### Formation energy, lattice parameter a and lattice parameter b of crystals of space group Pmmm that contain selenium

The table lists formation energy, lattice parameter a and lattice parameter b for 10 crystals of space group Pmmm that contain selenium, calculated with r2SCAN in the unnamed plane-wave code. Mean atomic mass is taken from the formula alone.

<table>
<tr><th>crystal</th><th>mean atomic mass (u)</th><th>formation energy (eV/atom)</th><th>a (Å)</th><th>b (Å)</th></tr>
<tr><td>Pb2TeSe</td><td>155.2</td><td>−0.580</td><td>4.49</td><td>6.381</td></tr>
<tr><td>Cd2Pb2Te3Se</td><td>137.6</td><td>−0.465</td><td>4.37</td><td>6.296</td></tr>
<tr><td>Mg2Pb2Te3Se</td><td>115.6</td><td>−0.732</td><td>4.35</td><td>6.257</td></tr>
<tr><td>Ca3PbSe4</td><td>80.4</td><td>−1.897</td><td>4.24</td><td>6.020</td></tr>
<tr><td>Ca3SnSe4</td><td>69.4</td><td>−1.824</td><td>4.22</td><td>5.977</td></tr>
<tr><td>Cd2Ge2Te3Se</td><td>104.0</td><td>−0.219</td><td>4.19</td><td>5.973</td></tr>
<tr><td>Mg2Cd2Te3Se</td><td>91.9</td><td>−0.756</td><td>4.16</td><td>5.955</td></tr>
<tr><td>Ca3GeSe4</td><td>63.6</td><td>−1.743</td><td>4.15</td><td>5.877</td></tr>
<tr><td>NaSc2AgTeSe3</td><td>73.2</td><td>−1.261</td><td>5.62</td><td>5.681</td></tr>
<tr><td>Na3InSe2</td><td>57.0</td><td>−0.742</td><td>4.13</td><td>5.424</td></tr>
</table>

Crystals with a higher mean atomic mass mostly have a larger lattice parameter b, with some exceptions. One exception: the mean atomic mass of Cd2Ge2Te3Se is higher than that of Ca3PbSe4, 104.0 u against 80.4 u, yet its lattice parameter b, 5.973 Å, is smaller than 6.020 Å. Pb2TeSe has the largest lattice parameter b at 6.381 Å. Na3InSe2 has the smallest lattice parameter b at 5.424 Å.